**Single layers, calculated ionisation energy, minimum direct gap and electron affinity**

The table below lists the ionisation energy, minimum direct gap and electron affinity of 7 single layers, calculated with LDA in PySCF. We did not relax the structures again. They had been relaxed earlier with r2SCAN+rVV10.

```
crystal,ionisation energy (eV),minimum direct gap (eV),electron affinity (eV)
MoO3,8.7,2.61,7.0
PbBr2,7.4,3.11,4.6
WS2,5.9,1.90,4.0
GeO,5.6,2.14,3.5
Sn3Se3S,5.1,0.71,4.8
MoTe2,5.1,1.08,4.0
GeSnSeS,5.0,1.31,4.0
```

MoO3 came out with the highest ionisation energy, 8.7 eV, while GeSnSeS had the lowest ionisation energy, 5.0 eV. Crystals with a higher ionisation energy mostly had a larger minimum direct gap as well, though not in every case.

An exception to this was found in Sn3Se3S compared with GeSnSeS: 5.1 eV against 5.0 eV for the ionisation energy, which is higher for Sn3Se3S, but 0.71 eV against 1.31 eV for the minimum direct gap, which is smaller for Sn3Se3S. Taking only the 3 crystals that contain sulfur gave a mean ionisation energy of 5.3 eV. The other crystals averaged 6.7 eV.